Volume per atom, formation energy and minimum direct gap of crystals of three elements, calculated values

Listed in this table are 9 crystals of three elements, together with their volume per atom, formation energy and minimum direct gap. All values were calculated with WC using SIESTA.

```
crystal           structure  volume per atom (Å³)  formation energy (eV/atom)  minimum direct gap (eV)
Sn2SeS3                R-3m                 24.27                     -0.4865                      0.6
Sr2SnO4                Cmce                 15.07                     -2.5519                      2.7
Li2AgF3               P-3m1                 10.07                     -2.3736                      2.3
KSnI3      cubic perovskite                 47.19                     -1.0800                      0.2
TiSiC2               P6_3mc                 11.77                     -0.1130                      1.2
SrZrO3                 R-3c                 13.83                     -3.4821                      3.7
PbZrO3                 P4mm                 14.42                     -2.6854                      2.5
BiAsO4               I4_1/a                 12.91                     -1.2152                      2.7
Mg5Cd3Te8              P222                 33.59                     -0.6116                      1.8
```

The highest formation energy in the table belongs to TiSiC2 (-0.1130 eV/atom). The lowest is that of SrZrO3 (-3.4821 eV/atom). Crystals with a larger minimum direct gap tend, on the whole, to have a lower formation energy. An exception is found in TiSiC2 and KSnI3. The minimum direct gap of TiSiC2 is larger (1.2 eV against 0.2 eV), but its formation energy, at -0.1130 eV/atom, is higher than that of KSnI3, at -1.0800 eV/atom. Averaged over the 4 crystals that contain oxygen, the formation energy amounts to -2.4836 eV/atom. For the others, the average is -0.9329 eV/atom.